In this example we computed the distance to the site's neighbours, substitution energy and change in volume per atom of 9 point defects in crystals that contain arsenic. Every calculation used SevenNet-l3i5 and was run in SevenNet.

```
crystal      crystal structure                      defect  mean distance to neighbours (Å)  substitution energy (eV)  change in volume (%)
Al2Ga4SbAs5               P3m1  Si-doped, cell of 36 atoms                            2.470                     1.491                  0.17
CrNiAs                   P-62m  Zn-doped, cell of 27 atoms                            2.459                     1.117                 -0.92
AlIn5As6                    Cm  Pb-doped, cell of 24 atoms                            2.778                     0.781                  1.22
InAs               zinc blende  Pt-doped, cell of 32 atoms                            2.434                     0.681                 -2.13
CaFe2As2                I4/mmm  Ge-doped, cell of 25 atoms                            2.331                     0.347                 -0.37
GaInSbAs                  P3m1  Zn-doped, cell of 36 atoms                            2.613                     0.010                 -0.16
Cu8SbAs3                  Amm2   P-doped, cell of 24 atoms                            2.581                    -0.001                 -0.85
Sr2Sc2As2C               P-6m2  Ge-doped, cell of 28 atoms                            2.707                    -0.609                  6.59
Al2BAs3                   P3m1  Ge-doped, cell of 36 atoms                            2.569                    -1.383                  2.35
```

Next we compared the change in volume per atom with the distance to the site's neighbours. Crystals with a larger change in volume per atom mostly had a larger distance to the site's neighbours as well, though not in every case. The trend did not hold for every pair. Si-doped Al2Ga4SbAs5 had the larger change in volume per atom (0.17 % against -0.85 %), yet its distance to the site's neighbours (2.470 Å) was smaller than that of P-doped Cu8SbAs3 (2.581 Å). Looking down the distance to the site's neighbours column, we found the largest value for Pb-doped AlIn5As6 (2.778 Å) and the smallest for Ge-doped CaFe2As2 (2.331 Å). Each defect was neutral, and each defect energy was taken relative to the pure elements with which atoms were exchanged.